Calculations with PBE in CP2K provided the density and volume per atom of 13 crystals of two elements, which are presented in the following table. The mean atomic mass given in the table is not a calculated quantity. It follows directly from the chemical formula.

| crystal | structure | mean atomic mass (u) | density (g/cm³) | volume per atom (Å³) |
|---|---|---|---|---|
| Si3C | P-3m1 | 24.1 | 2.7 | 14.84 |
| Al5Sn2 | I4/mmm | 53.2 | 4.3 | 20.39 |
| CrN | rock salt | 33.0 | 6.0 | 9.12 |
| ScCu2 | I4/mmm | 57.3 | 6.2 | 15.30 |
| Li3Pt | Fm-3m | 54.0 | 6.4 | 14.00 |
| InBi | P4/nmm | 161.9 | 8.6 | 31.21 |
| Ag4Pt | Im-3m | 125.3 | 9.0 | 23.05 |
| NbMo2 | I4/mmm | 94.9 | 9.5 | 16.64 |
| Ta3Te4 | C2/m | 150.5 | 10.3 | 24.33 |
| PtO2 | P4_2/mnm | 75.7 | 11.0 | 11.39 |
| WP | NiAs type | 107.4 | 12.2 | 14.56 |
| Ta3Si | Pm-3n | 142.7 | 14.2 | 16.72 |
| NbW3 | R-3m | 161.1 | 15.8 | 16.94 |

- Among the crystals in the table, InBi has the largest volume per atom, at 31.21 Å³, and CrN has the smallest volume per atom, at 9.12 Å³.
- Crystals with a larger volume per atom tend to have a higher mean atomic mass as well, although the trend is not without exceptions.
- An exception is Al5Sn2. Its volume per atom (20.39 Å³) is larger than that of WP (14.56 Å³), yet its mean atomic mass, 53.2 u, is lower than the 107.4 u of WP.
- A further exception concerns Si3C and PtO2: Si3C has the larger volume per atom (14.84 Å³ against 11.39 Å³), yet its mean atomic mass is lower than that of PtO2 (24.1 u against 75.7 u).
- Although NbMo2 and NbW3 are close in volume per atom, at 16.64 Å³ and 16.94 Å³, their mean atomic mass differs markedly, being 94.9 u and 161.1 u respectively.